All values below come from PBEsol calculations in CP2K and give the shear modulus and volume per atom of 7 crystals of space group R3m.

| crystal | shear modulus (GPa) | volume per atom (Å³) |
|---|---|---|
| HgCdTe2 | 13 | 35.30 |
| SnTe | 29 | 32.55 |
| Ge4Te3Se | 29 | 26.39 |
| GeSnTeS | 27 | 26.08 |
| GaAlAs2 | 41 | 23.39 |
| GeSe | 32 | 22.64 |
| MgAlInO4 | 67 | 11.43 |

As a rule, where the shear modulus is higher, the volume per atom is smaller. Exceptions exist, among them SnTe and GeSnTeS. The shear modulus of SnTe is higher (29 GPa versus 27 GPa), while its volume per atom is larger (32.55 Å³ versus 26.08 Å³). The largest volume per atom belongs to HgCdTe2 (35.30 Å³), the smallest to MgAlInO4 (11.43 Å³). Crystals that contain tellurium (4 in the table) average 30.08 Å³ in volume per atom, against 19.15 Å³ for the others.